# Computed formation energy, effective electron mass and mean nearest-neighbour distance of selected crystals of space group Pm

For 7 crystals of space group Pm, the formation energy, effective electron mass and mean nearest-neighbour distance given here were calculated with HSE06, using the unnamed plane-wave code.

```
crystal       formation energy (eV/atom)  electron mass (mₑ)  mean nearest-neighbour distance (Å)
SiGe4SnN8                        −0.1308               0.283                                 1.82
Ge5SnN8                           0.0188               0.246                                 1.84
GdY3Sc4O12                       −3.7069               1.905                                 2.12
Gd3YSc4O12                       −3.6723               1.593                                 2.12
InCuSeS                          −0.6136               0.114                                 2.40
Cs4Sn4BrCl11                     −1.4923               0.904                                 2.86
Cs4Sn4Br5Cl7                     −1.4330               0.805                                 2.92
```

With 1.905 mₑ, GdY3Sc4O12 shows the largest effective electron mass of the set, while InCuSeS, with 0.114 mₑ, shows the smallest. A tendency can be seen for the effective electron mass to be smaller in those crystals whose formation energy is higher. SiGe4SnN8 and InCuSeS illustrate that the relation is not strict: SiGe4SnN8 has the higher formation energy of the two (−0.1308 eV/atom against −0.6136 eV/atom), yet the larger effective electron mass (0.283 mₑ against 0.114 mₑ). Separating the 4 crystals that contain tin from the others gives mean effective electron mass values of 0.559 mₑ and 1.204 mₑ respectively.